## Volume per atom and band gap of crystals of space group I-4m2 that contain tin

For 7 crystals of space group I-4m2 that contain tin, the volume per atom and band gap were calculated with LDA using GPAW 26.7.0, and the results are collected below. Band gaps calculated with LDA are usually smaller than measured ones. LDA usually gives volumes slightly smaller than measured, and so densities slightly too high.

| crystal | volume per atom (Å³) | band gap (eV) |
|---|---|---|
| SnPbTeSe | 28.90 | 0.000 |
| Ge5Sn | 24.06 | 0.000 |
| Si2Sn | 23.88 | 0.150 |
| SiSn | 20.60 | 0.000 |
| TiSnO4 | 12.29 | 2.422 |
| GeSnO4 | 11.77 | 1.543 |
| Hf2SiSnO8 | 11.59 | 3.697 |

The volume per atom mostly falls as the band gap rises. It does not hold for Si2Sn and SiSn. Here the crystal with the larger band gap, Si2Sn (0.150 eV against 0.000 eV), is also the one whose volume per atom is larger (23.88 Å³ against 20.60 Å³). For the 3 crystals that contain oxygen, the mean band gap is 2.554 eV, while the other crystals average 0.037 eV.